### Band gap and volume per atom across crystals that contain barium

This page lists the band gap and volume per atom of 10 crystals that contain barium. I calculated all values with LDA in GPAW 26.7.0.

| crystal | band gap (eV) | volume per atom (Å³) |
|---|---|---|
| BaIn3 (Cu3Au type) | 0.000 | 28.36 |
| Ba2CuO3 (Immm) | 0.000 | 16.24 |
| BaGe2 (CdI2 type) | 0.000 | 26.32 |
| BaLiP (P6_3/mmc) | 0.750 | 24.18 |
| Ba2TiPbO6 (Fm-3m) | 1.848 | 13.60 |
| Ba2TiSnO6 (Pmm2) | 2.280 | 13.00 |
| Ba2GeO4 (I4/mmm) | 2.537 | 14.31 |
| Ba2ZrTiO6 (Amm2) | 2.676 | 13.41 |
| BaCaScTaO6 (F-43m) | 3.086 | 12.89 |
| Ba4ZrHfSi4O16 (P4) | 4.319 | 14.63 |

Sorting by volume per atom puts the crystals roughly, but not exactly, in order of falling band gap. Ba4ZrHfSi4O16 does not fit the trend. Compared with Ba2TiSnO6, its volume per atom is larger (14.63 Å³ against 13.00 Å³), while its band gap is larger (4.319 eV against 2.280 eV). I expect the LDA band gaps to be on the small side, since LDA usually gives smaller gaps than measurement. I can't tell from these calculations whether all of the crystals can be made. Some of them have so far only been described on paper.